Listed here are 15 crystals that contain niobium with their volume per atom and density, each obtained from a PET-MAD-S 1.6 calculation in UPET.

| crystal | volume per atom (Å³) | density (g/cm³) |
|---|---|---|
| LaNbSe4 (I4_1/a) | 28.53 | 5.31 |
| Nb6PtRh (P4/mmm) | 17.32 | 10.25 |
| Ta2Nb2As3P (P1) | 17.07 | 9.77 |
| Nb2AsP (Pc) | 16.76 | 7.23 |
| TaNb2P3 (I4/mmm) | 16.47 | 7.72 |
| TaNbGe4 (P2) | 16.03 | 9.74 |
| NaNbO3 (R3m) | 12.44 | 4.38 |
| ZrNb3C4 (R-3m) | 11.69 | 7.42 |
| Ta2NbC3 (R32) | 11.62 | 11.69 |
| Nb2SnO6 (P-3m1) | 11.39 | 6.49 |
| Hf2NbMo2C5 (I4/mmm) | 11.29 | 10.32 |
| TaNbWC3 (Imm2) | 10.94 | 12.50 |
| NbMo2N3 (P6_322) | 10.29 | 8.79 |
| NbMo3N4 (P2/m) | 10.21 | 8.88 |
| Ti2NbCN2 (P-3m1) | 10.17 | 6.22 |

As far as this table goes, knowing the volume per atom says little about the density. To obtain the density, the mean atomic mass in u is divided by the volume per atom in Å³, and the result is multiplied by 1.6605 to give g/cm³. For ZrNb3C4 and Ta2NbC3, the volume per atom is about the same (11.69 Å³, 11.62 Å³), while the density differs clearly (7.42 g/cm³, 11.69 g/cm³). On average, the density comes to 10.28 g/cm³ for the 5 crystals that contain tantalum, against 7.53 g/cm³ for the rest.